Point defects in crystals that contain molybdenum: calculated distance to the site's neighbours, change in volume per atom and density of states near the Fermi level

Using PBE+D3(BJ) in VASP 6.6.1, we calculate the distance to the site's neighbours, change in volume per atom and density of states near the Fermi level for each of 11 point defects in crystals that contain molybdenum. The table shows the values.

```
crystal	crystal structure	defect	mean distance to neighbours (Å)	change in volume (%)	DOS within 0.4 eV of the Fermi level (states/eV per atom)
NbMoSe2S2	P-6m2	12.5% Cl	2.4572	-1.4	0.333
MoSnSe2S2	P3m1	Nb-doped, cell of 24 atoms	2.5114	-0.8	0.264
TaMoTeS3	P3m1	P-doped, cell of 24 atoms	2.4728	-0.4	0.414
ReMo3S8	Pmm2	Ta-doped, cell of 24 atoms	2.4343	-0.1	0.287
TaMo3Se2S6	Pm	16.7% As	2.5904	0.4	0.366
TiMo3Te8	Pm	12.5% Bi	2.9025	0.7	0.535
VMoTe2S2	P-6m2	12.5% As	2.4614	2.7	0.458
VW2MoS8	P3m1	12.5% Sb	2.8959	3.2	0.276
MoTe2	P2_1/m	25% In	3.0142	4.0	0.497
NbMoSe4	P-6m2	25% Bi	2.9819	4.5	0.659
VMoSe2S2	P3m1	25% Bi	2.7239	4.7	0.323
```

The change in volume per atom is largest for VMoSe2S2 with 25% Bi, at 4.7 %, and smallest for NbMoSe2S2 with 12.5% Cl, at -1.4 %. Sorting the rows by change in volume per atom shows that the distance to the site's neighbours mostly grows along with it, so a larger change in volume per atom tends to mean a larger distance to the site's neighbours.

Ta-doped ReMo3S8 and Nb-doped MoSnSe2S2 go against this tendency. The change in volume per atom of Ta-doped ReMo3S8 is larger (-0.1 % against -0.8 %), yet its distance to the site's neighbours is smaller (2.4343 Å against 2.5114 Å). The tendency fails for VMoTe2S2 with 12.5% As and TaMo3Se2S6 with 16.7% As too. Here VMoTe2S2 with 12.5% As reaches the larger change in volume per atom (2.7 % against 0.4 %), and yet the distance to the site's neighbours of VMoTe2S2 with 12.5% As is smaller than that of TaMo3Se2S6 with 16.7% As, at 2.4614 Å compared with 2.5904 Å. The 3 crystals that contain vanadium have a mean change in volume per atom of 3.5 %, the others one of 0.9 %.